Crystals of space group Pbcn that contain oxygen compared by density and mean nearest-neighbour distance

For 20 crystals of space group Pbcn that contain oxygen, the density and mean nearest-neighbour distance were computed with MACE-MPA-0, using MACE 0.3.16. The results are given in the table. The mean atomic mass in the table is not a result of the calculations. It follows directly from the formula.

```
crystal  mean atomic mass (u)  density (g/cm³)  mean nearest-neighbour distance (Å)
La2O3                    65.2             6.25                                 2.38
PbO2                     79.7             9.20                                 2.18
In2O3                    55.5             7.20                                 2.17
ZrO2                     41.1             5.15                                 2.10
Sc2O3                    27.6             3.98                                 2.08
LaSbO4                   54.1             5.84                                 2.06
SnO2                     50.2             6.79                                 2.06
HfO2                     70.2             9.37                                 2.04
YTaO4                    55.6             7.06                                 2.00
ScTaO4                   48.3             6.79                                 1.98
Ga2O3                    37.5             6.41                                 1.96
ZnTe2O5                  50.1             5.42                                 1.94
TaAlO4                   45.3             7.28                                 1.91
NbAlO4                   30.6             4.86                                 1.90
GeO2                     34.9             6.06                                 1.90
WO3                      58.0             6.68                                 1.88
TiO2                     26.6             4.18                                 1.87
Al2O3                    20.4             3.97                                 1.87
VO2                      27.6             4.46                                 1.86
SiO2                     20.0             4.19                                 1.78
```

Of all the crystals listed, HfO2 has the highest density, at 9.37 g/cm³. The lowest value belongs to Al2O3, at 3.97 g/cm³. Crystals with a higher density mostly have a higher mean atomic mass as well, though this is a tendency and not a strict rule. TaAlO4 and La2O3 go against this trend. TaAlO4 has the higher density of the two (7.28 g/cm³ against 6.25 g/cm³), yet its mean atomic mass (45.3 u) is lower than that of La2O3 (65.2 u). La2O3 has the heavier atoms, yet it is the less dense of the two. This is because its volume per atom is larger, 17.3 Å³ compared with 10.3 Å³ for TaAlO4, which more than offsets the higher mass. Ga2O3 is a further exception. Its density is higher than that of ZnTe2O5 (6.41 g/cm³ against 5.42 g/cm³), yet its mean atomic mass is lower than that of ZnTe2O5 (37.5 u against 50.1 u). The heavier atoms of ZnTe2O5 would by themselves raise its density. What makes ZnTe2O5 less dense than Ga2O3 is the space each atom occupies: 15.3 Å³ in ZnTe2O5, against 9.7 Å³ in Ga2O3. For SiO2 4.19 g/cm³, GeO2 6.06 g/cm³, SnO2 6.79 g/cm³, PbO2 9.20 g/cm³, where one element moves down its group and the rest is unchanged, the density increases with each step.